### Calculated distance to the site's neighbours and change in volume per atom of point defects in crystals that contain cobalt

This table lists the distance to the site's neighbours and change in volume per atom of 15 point defects in crystals that contain cobalt. All values were calculated with SevenNet-l3i5 in SevenNet.

| crystal | crystal structure | defect | mean distance to neighbours (Å) | change in volume (%) |
|---|---|---|---|---|
| Sr2CoH6 | Fm-3m | In-doped, cell of 36 atoms | 2.694 | -1.66 |
| VCo2Sn | Heusler | 12.5% Al | 2.492 | -1.46 |
| CoNiO2 | R-3m | H-doped, cell of 28 atoms | 2.071 | -0.99 |
| CoNiCu | P3m1 | 11.1% Li | 2.530 | -0.54 |
| TaCo6W | P-6m2 | 8.33% Ni | 2.553 | 0.08 |
| Nb3Co3Si2Ge | P-6 | 16.7% Ga | 2.589 | 0.44 |
| FeCoSi | P-3m1 | 8.33% Ga, −1.2% biaxial strain in the (0001) plane | 2.615 | 0.51 |
| Al7Co | P2/m | 3.57% Ge | 2.892 | 0.65 |
| TaNbCoRu5 | Immm | Zr-doped, cell of 32 atoms | 2.807 | 0.84 |
| Al2CoO4 | spinel | Ag-doped, cell of 56 atoms | 2.131 | 1.21 |
| VCoSi | half-Heusler | 25% Ti | 2.399 | 1.53 |
| TiCo2NiSi2 | Pmc2_1 | 25% Al | 2.585 | 1.75 |
| CoNi3Si8 | Pmmm | 12.5% As | 2.593 | 2.08 |
| Fe3Co | P4/mmm | 25% Pd | 2.560 | 2.97 |
| CoPtSi2 | Pmc2_1 | 12.5% In | 2.697 | 3.72 |

In this table, knowing the change in volume per atom of a crystal tells you little about its distance to the site's neighbours. The two are not clearly linked.